Listed below are 18 crystals of space group P3m1 together with their density, volume per atom and maximum zone-centre phonon frequency without LO shift, as calculated with SevenNet-0+D3(BJ) using SevenNet.

```
crystal    density (g/cm³)  volume per atom (Å³)  max. phonon at Γ, no LO shift (cm⁻¹)
In4TeSe2S             5.37                  30.0                                 248.6
CdHg2Se3              7.08                  29.3                                 179.3
Al2GaSb3              4.65                  29.1                                 290.6
ZnBeCdTe3             5.65                  27.9                                 431.1
Ga3InSe4              5.11                  26.0                                 274.7
Mg4TeSeS2             2.98                  25.6                                 369.1
GaTlSeS               6.33                  25.3                                 250.8
Ga8Se7S               4.86                  24.4                                 289.3
AlInAsP               4.28                  24.1                                 398.7
Al4Se3S               3.26                  24.0                                 493.4
Ga4Se3S               4.74                  24.0                                 294.7
MgZnCd2S4             4.00                  23.0                                 346.4
Al2GaP3               2.97                  20.2                                 414.5
LaScO3                5.58                  13.8                                 588.2
YGa3N4                5.60                  13.1                                 664.1
GdAlO3                6.49                  11.9                                 725.2
YAlO3                 4.66                  11.7                                 725.4
Ga3AlN4               5.40                  11.2                                 717.5
```

- The density ranges from 2.97 g/cm³ for Al2GaP3 to 7.08 g/cm³ for CdHg2Se3.
- The values in the table reveal no clear connection between density and volume per atom.
- The mean atomic mass in u, divided by the volume per atom in Å³ and multiplied by 1.6605, gives the density in g/cm³.
- Ga4Se3S and YAlO3 have nearly the same density, 4.74 g/cm³ and 4.66 g/cm³, but clearly different values of volume per atom, 24.0 Å³ and 11.7 Å³.